### Calculated band gaps for crystals of space group P-1

We calculated the band gaps of 11 crystals of space group P-1. The method was PBE+D3(BJ). The program was VASP 6.6.1. The results are collected in the table below. One column is different from the others. The mean atomic mass comes from the formula, not from the calculations.

\begin{tabular}{lrr}
\hline
crystal & mean atomic mass (u) & band gap (eV) \\
\hline
AsPH8C4S2O & 14.2 & 3.0 \\
CdH4C4N2Cl2 & 20.3 & 2.0 \\
H5C3 & 5.1 & 4.6 \\
BH12C4N & 4.7 & 5.4 \\
Al & 27.0 & 0.0 \\
BH8C2N & 4.7 & 5.4 \\
Zr12C & 85.1 & 0.0 \\
HgH4C4N2Cl2 & 27.0 & 2.3 \\
H2C2O & 8.4 & 3.7 \\
F & 19.0 & 3.1 \\
ZrS2 & 51.8 & 0.5 \\
\hline
\end{tabular}

Let us compare averages. The 7 crystals that contain hydrogen have a mean band gap of 3.8 eV. The rest have a mean band gap of 0.9 eV. Now compare the mean atomic mass with the band gap. Crystals with a higher mean atomic mass mostly have a smaller band gap. This is a tendency, not a strict rule. The trend has exceptions, and ZrS2 and Al are one example. ZrS2 has a higher mean atomic mass than Al (51.8 u versus 27.0 u). Still, the band gap of ZrS2 is larger (0.5 eV versus 0.0 eV).